The values in this table are shear modulus, density and transverse speed of sound for 8 crystals that contain carbon, calculated in UPET 0.3.1 at the PET-OMAD-S level.

| crystal | structure | shear modulus (GPa) | density (g/cm³) | transverse speed of sound (km/s) |
|---|---|---|---|---|
| Ti2Nb4C3 | P-3m1 | 64.8 | 6.886 | 3.068 |
| V3Al2WC2 | P3m1 | 118.2 | 7.129 | 4.073 |
| AlWPC | P3m1 | 43.9 | 6.907 | 2.521 |
| TiMoCN | P4/mmm | 136.5 | 7.188 | 4.358 |
| SiSnPbC | Pm | 31.6 | 6.835 | 2.151 |
| Ca4CCl4 | I4/mmm | 28.1 | 2.752 | 3.198 |
| Ti2MoCN2 | Imm2 | 153.7 | 6.643 | 4.809 |
| NbC | WC type | 111.3 | 7.692 | 3.811 |

At the top end of the transverse speed of sound column sits Ti2MoCN2 with 4.809 km/s. At the bottom end sits SiSnPbC with 2.151 km/s. On the whole, the transverse speed of sound rises along with the shear modulus: where the shear modulus is higher, the transverse speed of sound is usually higher too. An example that does not fit is AlWPC against Ca4CCl4: 43.9 GPa against 28.1 GPa in shear modulus, but 2.521 km/s against 3.198 km/s in transverse speed of sound, so the transverse speed of sound of AlWPC is lower.